## Table of mean nearest-neighbour distance and surface energy for films that contain tin

The table lists the mean nearest-neighbour distance and surface energy of 8 films that contain tin, calculated with r2SCAN+SOC in the unnamed code.

| crystal | crystal structure | film | mean nearest-neighbour distance (Å) | surface energy (J/m²) |
|---|---|---|---|---|
| CuAuSn(100) | I4/mmm | 6.1 Å | 2.65 | 0.9 |
| Cu2SnTe3(010) | Imm2 | 6.4 Å | 2.56 | 0.3 |
| TaSn2(101) | I4/mcm | 10.8 Å | 2.82 | 1.1 |
| CaRu4Sn6(001) | I-42m | 4.9 Å | 2.77 | 1.4 |
| RuSn2(100) | I4/mcm | 12.7 Å | 2.69 | 1.1 |
| Mg2PtSn(11-20) | P6_3/mmc | 11.5 Å | 2.68 | 0.9 |
| Ti3Sn(10-11) | P6_3/mmc | 6.9 Å | 2.71 | 2.0 |
| Cu3Sn(001) | Pmmn | 9.6 Å | 2.57 | 0.9 |

Crystals with a higher surface energy mostly have a larger mean nearest-neighbour distance as well. Compare Ti3Sn(10-11) and TaSn2(101). The surface energy of Ti3Sn(10-11) is higher, 2.0 J/m² against 1.1 J/m², yet its mean nearest-neighbour distance of 2.71 Å is smaller than the 2.82 Å of TaSn2(101). TaSn2(101) tops the table in mean nearest-neighbour distance with 2.82 Å. Cu2SnTe3(010) sits at the bottom with 2.56 Å.